The table below lists volume per atom, minimum direct gap and density for 9 crystals of two elements, calculated with RPBE in GPAW 26.7.0.

| crystal | volume per atom (Å³) | minimum direct gap (eV) | density (g/cm³) |
|---|---|---|---|
| MgF2 (fluorite) | 10.8 | 6.858 | 3.21 |
| TiC (zinc blende) | 13.5 | 0.515 | 3.68 |
| HfO2 (rutile) | 13.2 | 3.887 | 8.86 |
| CaC2 (I4/mmm) | 16.9 | 2.579 | 2.10 |
| HfO2 (P4_2/nmc) | 11.6 | 4.690 | 10.03 |
| GeO2 (P3_221) | 15.2 | 3.136 | 3.82 |
| OsAs2 (Pnnm) | 17.6 | 0.886 | 10.68 |
| Be2C (antifluorite) | 7.0 | 4.117 | 2.38 |
| CeO2 (fluorite) | 14.0 | 1.879 | 6.83 |

Minimum direct gap is largest for MgF2 (6.858 eV) and smallest for TiC (0.515 eV). Volume per atom generally runs against minimum direct gap: crystals whose minimum direct gap is larger mostly have a smaller volume per atom. The tendency does not hold for CaC2 and TiC. With minimum direct gap values of 2.579 eV and 0.515 eV, the volume per atom of CaC2 is larger: 16.9 Å³ against 13.5 Å³.